This section looks at 8 crystals of space group I-42d that contain arsenic. For each of them, the minimum optical phonon frequency and lattice parameter a were calculated with PBEsol, using the unnamed plane-wave code.

| crystal | min. optical phonon at Γ (cm⁻¹) | a (Å) |
|---|---|---|
| ZnSiAs2 | 72.18 | 5.586 |
| ZnSnAs2 | 59.17 | 5.839 |
| GeSnAs2 | 34.18 | 6.910 |
| MgGeAs2 | 62.80 | 5.970 |
| SiPbAs2 | 32.11 | 6.959 |
| SiSnAs2 | 31.93 | 6.839 |
| BeGeAs2 | 95.21 | 5.379 |
| ZnGeAs2 | 66.37 | 5.655 |

As a rough trend, the minimum optical phonon frequency is lower for crystals whose lattice parameter a is larger. An exception is GeSnAs2: its lattice parameter a is larger than that of SiSnAs2 (6.910 Å against 6.839 Å), yet its minimum optical phonon frequency is higher (34.18 cm⁻¹ against 31.93 cm⁻¹). Among these crystals, the lattice parameter a is largest for SiPbAs2 (6.959 Å) and smallest for BeGeAs2 (5.379 Å).